Band gap and density calculated for crystals that contain phosphorus

The table below gives the band gap and density of 9 crystals that contain phosphorus. All values were obtained from PBEsol+D3(BJ) calculations carried out in VASP.

| crystal | band gap (eV) | density (g/cm³) |
|---|---|---|
| GaBP2 (P-4m2) | 0.16 | 3.92 |
| CdP2 (Pna2_1) | 1.34 | 4.36 |
| AlInAsP (R3m) | 0.82 | 4.39 |
| Ga3P2N (P3m1) | 0.00 | 4.73 |
| InP (zinc blende) | 0.72 | 4.90 |
| Ga3SbP2 (P3m1) | 0.00 | 4.92 |
| Al2In4Sb5P (P3m1) | 0.00 | 5.29 |
| GaInSbP (Pmm2) | 0.00 | 5.38 |
| In4As3P (Amm2) | 0.00 | 5.56 |

A higher density is, on the whole, accompanied by a smaller band gap. This tendency is not without exceptions. AlInAsP has a higher density than GaBP2 (4.39 g/cm³ against 3.92 g/cm³), yet its band gap is larger (0.82 eV against 0.16 eV).